**How crystals of three elements compare in band gaps**

For 14 crystals of three elements, the band gaps were calculated with GLLB-SC in GPAW, and the table gathers the results. The atomic positions and cell shapes were taken from PBEsol relaxations done beforehand. The mean atomic mass is not a calculated result. It follows directly from the chemical formula.

```
crystal   structure  band gap (eV)  mean atomic mass (u)
KNaTe          Pnma            4.6                 63.23
CuAgO          Cmcm            1.3                 62.47
Zn3CdTe4         Pm            1.8                102.37
NaTaO3         Pnma            5.1                 50.39
SrHfO3       I4/mcm            7.2                 62.82
SrCO3          Pnma            7.9                 29.53
GaAlN2       Pmc2_1            4.8                 31.18
MgZnSe2      P6_3mc            2.9                 61.91
LiNbO3          R3c            6.0                 29.57
LiTaO3          R3c            6.4                 47.18
CdPb5Te6       C2/m            0.6                159.50
YTlSe2         R-3m            2.2                112.81
MgZnO2           C2            4.2                 30.42
Al3GaO6          Pm            6.0                 24.67
```

Sorting the table by mean atomic mass reveals a broad trend: crystals with a higher mean atomic mass mostly have a smaller band gap. The rule does not hold for every pair. SrHfO3 has a higher mean atomic mass than MgZnO2 (62.82 u against 30.42 u), yet a larger band gap (7.2 eV against 4.2 eV). Similar mean atomic masses, 62.82 u for SrHfO3 and 61.91 u for MgZnSe2, go here with clearly different band gaps, 7.2 eV and 2.9 eV.